## Computed estimated Vickers hardness, Debye temperature and c-axis thermal expansion coefficient at 300 K for a set of crystals that contain gallium

The table lists the estimated Vickers hardness, Debye temperature and c-axis thermal expansion coefficient at 300 K of 17 crystals that contain gallium, calculated with PET-OMAD-S in UPET 0.3.1.

| crystal | structure | estimated Vickers hardness (GPa) | elastic Debye temperature (K) | c-axis thermal expansion coefficient at 300 K (×10⁻⁶/K) |
|---|---|---|---|---|
| GaSb | R-3m | 3.5 | 222.7 | −12.3 |
| GaAlSb2 | P3m1 | 4.0 | 250.7 | 2.0 |
| AlGa3Sb4 | R3m | 4.1 | 245.7 | 6.0 |
| Al2GaSb3 | P3m1 | 4.2 | 262.6 | 4.0 |
| GaIn2P3 | P3m1 | 5.1 | 312.9 | 5.9 |
| AlGa2SbP2 | P3m1 | 5.4 | 339.7 | −1.6 |
| Al2GaAs3 | P3m1 | 5.5 | 343.4 | 5.2 |
| AlGa2As3 | P3m1 | 5.6 | 325.6 | 5.0 |
| Ga3AlAs4 | R3m | 5.6 | 321.4 | 6.1 |
| GaAlP2 | R3m | 5.9 | 423.2 | 6.3 |
| AlGa3P4 | R3m | 6.7 | 420.5 | 5.4 |
| Ga3P2N | P3m1 | 7.4 | 418.4 | 3.0 |
| AlGaBP3 | P3m1 | 8.2 | 525.5 | 3.4 |
| GaB2P3 | P3m1 | 9.4 | 570.7 | 1.2 |
| GaInN2 | P3m1 | 10.1 | 447.2 | 2.1 |
| GaN | wurtzite | 15.5 | 602.4 | 5.5 |
| AlGa2N3 | P3m1 | 15.7 | 663.7 | 3.6 |

GaAlP2 has the largest c-axis thermal expansion coefficient at 300 K in the table, at 6.3 ×10⁻⁶/K, while GaSb has the smallest, at -12.3 ×10⁻⁶/K. No clear trend links the estimated Vickers hardness to the c-axis thermal expansion coefficient at 300 K among these crystals.

With nearly identical c-axis thermal expansion coefficient at 300 K (5.4 ×10⁻⁶/K for AlGa3P4, 5.5 ×10⁻⁶/K for GaN), the two crystals still show a clear difference in estimated Vickers hardness: 6.7 GPa and 15.5 GPa respectively. Among the 5 crystals that contain antimony, the c-axis thermal expansion coefficient at 300 K averages -0.4 ×10⁻⁶/K. Among the remaining crystals it averages 4.4 ×10⁻⁶/K.